Fermi velocities computed for crystals that contain silver

We calculate the Fermi velocities of 9 crystals that contain silver with MS2 in VASP, and the following table reports the results. The crystal structures used here come from an earlier relaxation with PBEsol. The column of mean atomic masses follows from the formulas and owes nothing to the calculations.

| crystal | structure | mean Fermi velocity (×10⁵ m/s) | mean atomic mass (u) |
|---|---|---|---|
| Na2AgN | P4/mmm | 2.24 | 42 |
| NiAg | R-3m | 3.20 | 83 |
| In2AgN | P4/mmm | 4.13 | 88 |
| CuAg2Sn | Heusler | 12.10 | 99 |
| AgMo | Cmme | 5.77 | 102 |
| LiAg2Bi | Heusler | 8.24 | 108 |
| AgHg2N | P4/mmm | 6.29 | 131 |
| InAgAu2 | P3m1 | 10.48 | 154 |
| AgAu2Sn | P-6m2 | 8.15 | 155 |

On the whole, the Fermi velocity grows with the mean atomic mass, although the trend admits exceptions. One exception concerns AgHg2N and CuAg2Sn: AgHg2N has the higher mean atomic mass, 131 u compared with 99 u, but its Fermi velocity, 6.29 ×10⁵ m/s, is lower than the 12.10 ×10⁵ m/s of CuAg2Sn. A mean Fermi velocity of 4.22 ×10⁵ m/s characterizes the 3 crystals that contain nitrogen, compared with 7.99 ×10⁵ m/s for the others. The Fermi velocity spans a range from 2.24 ×10⁵ m/s for Na2AgN to 12.10 ×10⁵ m/s for CuAg2Sn.